## Computed density and mean nearest-neighbour distance across crystals that contain silicon

For this exercise we computed the density and mean nearest-neighbour distance of 16 crystals that contain silicon with optB88-vdW, using VASP 6.6.1, and collected the results in the following table. The mean atomic mass in the table is not a result of the calculations, since it follows directly from the chemical formula.

<table>
<tr><th>crystal</th><th>structure</th><th>density (g/cm³)</th><th>mean atomic mass (u)</th><th>mean nearest-neighbour distance (Å)</th></tr>
<tr><td>SiGe</td><td>zinc blende</td><td>3.83</td><td>50</td><td>2.4215</td></tr>
<tr><td>Si3Ge</td><td>P-6m2</td><td>3.06</td><td>39</td><td>2.3864</td></tr>
<tr><td>MoSi2C3</td><td>P3m1</td><td>4.59</td><td>31</td><td>1.9179</td></tr>
<tr><td>ZnCdSi</td><td>P-6m2</td><td>5.75</td><td>69</td><td>2.6178</td></tr>
<tr><td>PtSi2SnC2</td><td>Imm2</td><td>7.58</td><td>66</td><td>2.0100</td></tr>
<tr><td>V2NiSi6</td><td>Immm</td><td>4.19</td><td>37</td><td>2.4150</td></tr>
<tr><td>SiGeO4</td><td>I-4</td><td>3.02</td><td>27</td><td>1.6612</td></tr>
<tr><td>ZrSiC2</td><td>P6_3mc</td><td>4.42</td><td>36</td><td>1.9832</td></tr>
<tr><td>Si2Ge3Sn</td><td>Imm2</td><td>4.43</td><td>65</td><td>2.4682</td></tr>
<tr><td>SiGe</td><td>Cm</td><td>3.82</td><td>50</td><td>2.3974</td></tr>
<tr><td>SiO2</td><td>I-42d</td><td>2.28</td><td>20</td><td>1.6271</td></tr>
<tr><td>AlSiPbH</td><td>P3m1</td><td>5.72</td><td>66</td><td>2.1068</td></tr>
<tr><td>SiGe</td><td>NiAs type</td><td>4.48</td><td>50</td><td>2.6540</td></tr>
<tr><td>WSi2</td><td>P6_222</td><td>9.66</td><td>80</td><td>2.5853</td></tr>
<tr><td>SiGeSn</td><td>P3m1</td><td>4.53</td><td>73</td><td>2.5670</td></tr>
<tr><td>WSi2</td><td>I4/mmm</td><td>9.61</td><td>80</td><td>2.6114</td></tr>
</table>

The mean nearest-neighbour distance ranges from 1.6271 Å for SiO2 up to 2.6540 Å for SiGe (NiAs type). On the whole, the mean nearest-neighbour distance rises along with the mean atomic mass: where the mean atomic mass is higher, the mean nearest-neighbour distance is usually larger too. You can see an exception in PtSi2SnC2 and V2NiSi6: PtSi2SnC2 has the higher mean atomic mass of the two, 66 u compared with 37 u, and still its mean nearest-neighbour distance (2.0100 Å) is smaller than that of V2NiSi6 (2.4150 Å).